The minimum direct gaps of 11 crystals of three elements were calculated with PBE in FLEUR, and the results are collected in the following table. The crystal structures used here had previously been relaxed with PBEsol. Unlike the other columns, the mean atomic mass is determined by the formula alone and was not calculated.

| crystal | mean atomic mass (u) | minimum direct gap (eV) |
|---|---|---|
| Al6P5N (P31m) | 27.6 | 1.6 |
| Al5InN6 (P3m1) | 27.8 | 1.5 |
| LaGaO3 (cubic perovskite) | 51.3 | 3.7 |
| ZrHfO4 (P2_1/m) | 55.6 | 4.4 |
| NaLaS2 (R-3m) | 56.5 | 3.0 |
| KMgSb (P4/nmm) | 61.7 | 1.3 |
| AlAgSe2 (I-42d) | 73.2 | 1.2 |
| TiNiSn (half-Heusler) | 75.1 | 1.2 |
| ZnHgS2 (P6_3mc) | 82.5 | 0.5 |
| NbCoSn (half-Heusler) | 90.2 | 1.3 |
| YbPbS2 (R-3m) | 111.1 | 0.2 |

Among these crystals, ZrHfO4 has the largest minimum direct gap (4.4 eV) and YbPbS2 the smallest minimum direct gap (0.2 eV). Mean atomic mass and minimum direct gap are negatively correlated in this set: crystals whose mean atomic mass is higher mostly have a smaller minimum direct gap. This does not apply to every pair. ZrHfO4 has a higher mean atomic mass than Al6P5N (55.6 u and 27.6 u) and nevertheless a larger minimum direct gap (4.4 eV and 1.6 eV). A further deviation concerns NaLaS2. Its mean atomic mass is higher than that of Al5InN6 (56.5 u against 27.8 u), but its minimum direct gap is nevertheless larger, at 3.0 eV compared with 1.5 eV for Al5InN6.